Formation energy and volume per atom of crystals of space group C222

For 9 crystals of space group C222, the formation energy and volume per atom were calculated with MACE-MPA-0 in MACE and are given in the table.

| crystal | formation energy (eV/atom) | volume per atom (Å³) |
|---|---|---|
| ScNb2AlO8 | -2.99 | 12.9 |
| AlSi2O6 | -2.74 | 15.3 |
| HfTiGe2O8 | -2.56 | 12.0 |
| HfGe2SnO8 | -2.18 | 12.6 |
| Nb2MoSi6 | -0.54 | 14.3 |
| Ta4Al11Ru | -0.34 | 15.4 |
| TiAl8Au3 | -0.15 | 17.9 |
| CoAuSn8 | -0.07 | 24.2 |
| Mg4CoNi | -0.05 | 17.3 |

- Of all entries, Mg4CoNi has the highest formation energy (-0.05 eV/atom) and ScNb2AlO8 the lowest formation energy (-2.99 eV/atom).
- Crystals with a higher formation energy tend to have a larger volume per atom.
- The tendency does not hold for HfTiGe2O8 and ScNb2AlO8. Although HfTiGe2O8 has a higher formation energy, -2.56 eV/atom against -2.99 eV/atom, its volume per atom of 12.0 Å³ is smaller than the 12.9 Å³ of ScNb2AlO8.
- Another exception concerns HfGe2SnO8 and AlSi2O6. The formation energy of HfGe2SnO8 is higher (-2.18 eV/atom against -2.74 eV/atom), but its volume per atom is smaller (12.6 Å³ against 15.3 Å³ for AlSi2O6).
- The mean formation energy is -2.62 eV/atom for the 4 crystals that contain oxygen and -0.23 eV/atom for the others.